This step of the workflow collects the transverse speed of sound, lattice parameter b and lattice parameter c of 6 crystals of space group Fmm2, each calculated with PBEsol using Quantum ESPRESSO.

```
crystal      transverse speed of sound (km/s)    b (Å)  c (Å)
Si2SnC                                    3.5   8.9330   9.05
Mg2Cd2Te3Se                               1.7   9.0257  12.63
Si3Ge                                     3.8   9.4319   9.54
Si3Sn                                     3.2   9.6084  10.16
Si2GeSn                                   2.8   9.6790  10.33
Cs2SnBr3Cl3                               1.2  10.6869  10.63
```

The lattice parameter c mostly runs against the transverse speed of sound, so that a higher transverse speed of sound tends to come with a smaller lattice parameter c. Cs2SnBr3Cl3 and Mg2Cd2Te3Se are one counterexample. The transverse speed of sound of Mg2Cd2Te3Se (1.7 km/s) is higher than that of Cs2SnBr3Cl3 (1.2 km/s), but the lattice parameter c of Mg2Cd2Te3Se (12.63 Å) is larger than that of Cs2SnBr3Cl3 (10.63 Å). The two ends of the transverse speed of sound column are Si3Ge, whose value of 3.8 km/s is the highest, and Cs2SnBr3Cl3, whose value of 1.2 km/s is the lowest.